We calculated the shear modulus and maximum zone-centre phonon frequency without LO shift of 6 crystals with the rock-salt structure. The method was rev-vdW-DF2, and the runs were done in CP2K 2026.2.

```
crystal  shear modulus (GPa)  max. phonon at Γ, no LO shift (cm⁻¹)
YP                      63.2                                 248.3
ZrC                    168.9                                 421.0
YSb                     38.4                                 162.2
YN                     124.4                                 185.5
BaTe                    17.7                                  95.3
YAs                     54.1                                 183.4
```

In the table, ZrC has the highest shear modulus. That value is 168.9 GPa. At the other end sits BaTe, with 17.7 GPa. Now compare the shear modulus with the maximum zone-centre phonon frequency without LO shift. Crystals whose shear modulus is higher mostly have a higher maximum zone-centre phonon frequency without LO shift too. This is a tendency, not a strict rule. YN and YP break the pattern. The shear modulus of YN is higher: 124.4 GPa against 63.2 GPa. But its maximum zone-centre phonon frequency without LO shift is lower: 185.5 cm⁻¹ against 248.3 cm⁻¹. Go down a group with one element: YN 124.4 GPa, YP 63.2 GPa, YAs 54.1 GPa, YSb 38.4 GPa. The shear modulus falls steadily along the way.